Listed here are 18 lithium interstitials together with their defect formation energy and maximum gap near the Fermi level, as calculated in VASP 6.6.1 at the PBEsol level.

```
crystal	crystal structure	defect	defect formation energy (eV)	max. gap near the Fermi level (eV)
MnO	R-3m	Li interstitial, cell of 29 atoms	1.550	0.604
ZrHf3O8	P2/m	Li interstitial, cell of 25 atoms	0.068	3.589
Ba3ZrSn2O9	P4/mmm	Li interstitial, cell of 31 atoms	0.943	1.746
Sc2GaN3	P-3m1	Li interstitial, −0.5% biaxial strain in the (0001) plane, cell of 25 atoms	2.279	0.742
Si3GeO8	Cmmm	Li interstitial, cell of 25 atoms	2.688	3.680
BSbO4	I-4	Li interstitial, cell of 25 atoms	-2.756	1.591
SiGeSnN4	Cc	Li interstitial, cell of 29 atoms	1.716	1.476
HfTi2VO8	P2/m	Li interstitial, cell of 25 atoms	-2.063	1.293
Sc2Ga2SiO8	C2/m	Li interstitial, cell of 40 atoms	-0.307	3.458
Ba2ZrTiO6	P4mm	Li interstitial, cell of 31 atoms	1.047	2.648
MgZn3O4	P3m1	Li interstitial, cell of 33 atoms	0.161	1.027
GaInN2	P3m1	Li interstitial, +1% biaxial strain in the (0001) plane, cell of 37 atoms	0.423	0.304
CsKAg4IBrCl4	Pm	Li interstitial, cell of 25 atoms	-0.972	1.416
Zn2GeO4	I-42d	Li interstitial, cell of 29 atoms	-0.051	1.846
SiSn3O8	Cmmm	Li interstitial, cell of 25 atoms	-0.693	1.432
SiGeSn2O8	C2	Li interstitial, cell of 25 atoms	-2.154	1.997
Al3GaO6	R3	Li interstitial, cell of 41 atoms	2.192	4.367
Ba2ZrHfO6	P4/mmm	Li interstitial, cell of 31 atoms	1.711	3.372
```

The maximum gap near the Fermi level and the defect formation energy do not appear to be related in any consistent way here. In terms of defect formation energy, the Li interstitial in Si3GeO8 comes top with 2.688 eV and the Li interstitial in BSbO4 bottom with −2.756 eV.

The defects are neutral, and their energies are for atoms exchanged with the pure elements.